## Volume per atom and formation energy for a set of crystals that contain ruthenium

For 20 crystals that contain ruthenium, the volume per atom and formation energy below were calculated with PET-OMat-S in UPET 0.3.1.

| crystal | structure | volume per atom (Å³) | formation energy (eV/atom) |
|---|---|---|---|
| RhRu | Cmmm | 14.4 | 0.3907 |
| RuSi | zinc blende | 18.8 | 0.3024 |
| CoNiRu2 | P4/mmm | 12.4 | 0.2986 |
| RuW | R-3m | 15.1 | 0.1594 |
| NiRu2 | P-3m1 | 13.0 | 0.1495 |
| Ru4Mo3 | R-3m | 14.7 | 0.1292 |
| Fe2Ni3Ru3 | Pmmm | 12.2 | 0.1041 |
| RhRu4 | I4/mmm | 13.9 | 0.0778 |
| NiCuIrRu | Pmm2 | 12.9 | 0.0771 |
| Fe2CoPt2Ru3 | Pmm2 | 13.2 | 0.0530 |
| Ru4SiGe | P-6m2 | 13.8 | -0.0249 |
| NbCoRu | Imma | 14.2 | -0.0927 |
| CoRuB2 | I-4m2 | 8.9 | -0.2400 |
| Al6CoRu3 | P3m1 | 15.2 | -0.4248 |
| Al8FeRuOs2 | Pm | 13.9 | -0.4524 |
| TiNbRu2 | P4/mmm | 15.3 | -0.4633 |
| Al6Cu3PtRu2 | P4/mmm | 13.6 | -0.5392 |
| Al2Ru | Fddd | 14.1 | -0.6591 |
| HfNbRuN3 | P3m1 | 10.8 | -0.7540 |
| Al2RhRu | P4/mmm | 13.5 | -0.9005 |

- The formation energy gives no clear guide to the volume per atom here.
- RuSi and CoNiRu2 have nearly the same formation energy (0.3024 eV/atom and 0.2986 eV/atom), but their volume per atom differs clearly: 18.8 Å³ against 12.4 Å³.
- At 18.8 Å³, the volume per atom of RuSi is the largest. At 8.9 Å³, that of CoRuB2 is the smallest.